Crystals with the antifluorite structure: band gaps

The table lists band gaps for 7 crystals with the antifluorite structure, calculated with LDA in Elk. All structures were first relaxed with PBEsol and then used as input. The column for mean atomic mass is computed from the formula alone.

```
crystal	band gap (eV)	mean atomic mass (u)
Ca2Ge	0.5	50.9
K2S	2.2	36.8
K2Se	1.9	52.4
Li2Se	2.8	31.0
Ti2Ni	0.0	51.5
Hg2Sn	0.0	173.3
Li2S	3.2	15.3
```

Mean atomic mass and band gap tend to move in opposite directions here. Crystals with a higher mean atomic mass mostly show a smaller band gap. Compared with Ca2Ge, K2Se has a higher mean atomic mass (52.4 u against 50.9 u) but a larger band gap (1.9 eV against 0.5 eV), contrary to the tendency.